Calculated with r2SCAN in the unnamed plane-wave code, the band gap and maximum atomic spin moment of 8 films with (010) faces are listed here.

| crystal | crystal structure | film | band gap (eV) | max. spin moment of an atom (μB) |
|---|---|---|---|---|
| Ti3Ni2Mo5(010) | – | 12 Å, Ni at the surface | 0.0 | 0.579 |
| InMoO4(010) | Cmmm | 13.6 Å | 0.0 | 0.682 |
| CuWO4(010) | P2/c | 5.5 Å | 0.6 | 0.685 |
| MgVO3(010) | Cmcm | 15.2 Å | 1.5 | 0.801 |
| Ba3IrO6(010) | – | 12 Å, O at the surface | 0.5 | 1.350 |
| NiWO4(010) | P2/c | 11.2 Å | 1.7 | 1.675 |
| LiCoF4(010) | P2_1/c | 4.8 Å | 1.2 | 2.945 |
| V2Mn2O7(010) | C2/m | 4.3 Å | 1.0 | 3.908 |

Maximum atomic spin moment ranges from 0.579 μB for Ti3Ni2Mo5(010) to 3.908 μB for V2Mn2O7(010). Maximum atomic spin moment and band gap tend to rise together in this table. The tendency fails for V2Mn2O7(010) and MgVO3(010): maximum atomic spin moment 3.908 μB against 0.801 μB, band gap 1.0 eV against 1.5 eV. The crystal with the larger maximum atomic spin moment, V2Mn2O7(010), has the smaller band gap.